## Films with (11-20) faces compared by work function, surface energy, mean nearest-neighbour distance and band gap

The table lists the work function, surface energy, mean nearest-neighbour distance and band gap of 13 films with (11-20) faces, all calculated with PBE in VASP 6.6.1.

| crystal | crystal structure | film | work function (eV) | surface energy (J/m²) | mean nearest-neighbour distance (Å) | band gap (eV) |
|---|---|---|---|---|---|---|
| Hg(11-20) | P6/mmm | 8.4 Å | 3.9 | 0.095 | 3.31 | 0.00 |
| Bi(11-20) | R-3m | 9.2 Å | 4.1 | 0.308 | 3.07 | 0.00 |
| AgSbTe2(11-20) | R-3m | 6.5 Å | 4.6 | 0.361 | 2.92 | 0.00 |
| Y2Pt2BiSb(11-20) | R3m | 9.4 Å | 3.6 | 1.039 | 2.79 | 0.00 |
| InAu2SnSb2(11-20) | R3m | 4.8 Å | 4.2 | 0.338 | 2.79 | 0.00 |
| Re(11-20) | hcp | 8.3 Å | 4.4 | 3.079 | 2.56 | 0.00 |
| Pd2Ir2SiGe(11-20) | P3m1 | 8.2 Å | 4.8 | 1.444 | 2.45 | 0.00 |
| AlCo(11-20) | R-3m | 6.8 Å | 4.1 | 1.849 | 2.43 | 0.00 |
| MoP(11-20) | WC type | 9.7 Å | 4.6 | 2.377 | 2.43 | 0.00 |
| Zr2Co2SbP(11-20) | R3m | 8.3 Å | 3.8 | 1.748 | 2.41 | 0.00 |
| NiAs(11-20) | NiAs type | 3.6 Å | 4.6 | 0.545 | 2.33 | 0.00 |
| ZrTiC2(11-20) | R-3m | 8.0 Å | 3.7 | 3.222 | 2.16 | 0.00 |
| VMoN2(11-20) | P-6m2 | 7.1 Å | 4.3 | 2.491 | 2.04 | 0.00 |

Of all entries, ZrTiC2(11-20) shows the highest surface energy (3.222 J/m²), while Hg(11-20) shows the lowest surface energy (0.095 J/m²). Crystals with a higher surface energy mostly have a smaller mean nearest-neighbour distance. Re(11-20) and NiAs(11-20) break the tendency. The surface energy is higher for Re(11-20) (3.079 J/m², against 0.545 J/m²), while the mean nearest-neighbour distance is larger for Re(11-20) (2.56 Å, against 2.33 Å).